Here we compare 8 films with (100) faces by their surface energy, ionisation energy, electron affinity and minimum direct gap. The values are not measured but calculated, with PBEsol in the unnamed code.

| crystal | crystal structure | film | surface energy (J/m²) | ionisation energy (eV) | electron affinity (eV) | minimum direct gap (eV) |
|---|---|---|---|---|---|---|
| ZnHgSe2(100) | Pna2_1 | 14.3 Å | 0.250 | 5.46 | 4.8 | 0.69 |
| BiVO4(100) | P4/nbm | 8.4 Å | 0.293 | 6.96 | 5.6 | 1.56 |
| Pb3O4(100) | Pbam | 10.2 Å | 0.302 | 6.12 | 4.8 | 1.51 |
| HgSO4(100) | Pmn2_1 | 16.4 Å | 0.317 | 7.58 | 6.1 | 1.92 |
| Zn5Te2S3(100) | C2 | 4.5 Å | 0.587 | 5.90 | 3.8 | 2.19 |
| Ga2InAs3(100) | Imm2 | 8.2 Å | 0.607 | 4.95 | 4.0 | 1.10 |
| InAg2BS4(100) | I-4 | 11.1 Å | 0.674 | 4.88 | 3.8 | 1.18 |
| MgSb2O6(100) | P4_2/mnm | 9.4 Å | 1.296 | 8.19 | 6.4 | 1.76 |

The highest surface energy in the table belongs to MgSb2O6(100), at 1.296 J/m², and the lowest to ZnHgSe2(100), at 0.250 J/m². Ordering the crystals by minimum direct gap does not bring any evident order to their surface energy.